# A table of mean nearest-neighbour distance and density of states near the Fermi level for films that contain carbon

The table below lists the mean nearest-neighbour distance and density of states near the Fermi level of 13 films that contain carbon. All values were calculated with PBEsol using VASP 6.6.1.

| crystal | crystal structure | film | mean nearest-neighbour distance (Å) | DOS within 0.2 eV of the Fermi level (states/eV per atom) |
|---|---|---|---|---|
| SiC(100) | Pmma | 6.0 Å | 1.739 | 0.202 |
| Ta4VC5(010) | Immm | 8.8 Å | 2.098 | 0.391 |
| NbC(110) | rock salt | 9.4 Å | 2.158 | 0.416 |
| Ti5VC6(010) | C2/m | 9.0 Å | 2.042 | 0.429 |
| Si4C(100) | I-4m2 | 5.3 Å | 2.069 | 0.433 |
| Hf3SiCN(001) | – | 14 Å, Si at the surface | 2.250 | 0.541 |
| Nb3MoCN2(100) | I4mm | 4.4 Å | 2.100 | 0.551 |
| HfTa4C5(100) | C2/m | 4.6 Å | 2.043 | 0.581 |
| Nb2C(11-20) | CdI2 type | 7.8 Å | 2.108 | 0.619 |
| TaMoC2(11-20) | P-6m2 | 4.4 Å | 2.078 | 0.665 |
| NbVC2(11-20) | P-6m2 | 6.1 Å | 1.919 | 0.673 |
| Ta2C(001) | Pbcn | 5.4 Å | 2.084 | 0.843 |
| Ti2Mo2CN(010) | Imm2 | 6.3 Å | 2.014 | 0.953 |

In this table the mean nearest-neighbour distance and the density of states near the Fermi level show no clear relation to each other. A similar mean nearest-neighbour distance does not mean a similar density of states near the Fermi level. Ta4VC5(010) (2.098 Å) and Ta2C(001) (2.084 Å) show this, with densities of states near the Fermi level of 0.391 states/eV per atom and 0.843 states/eV per atom.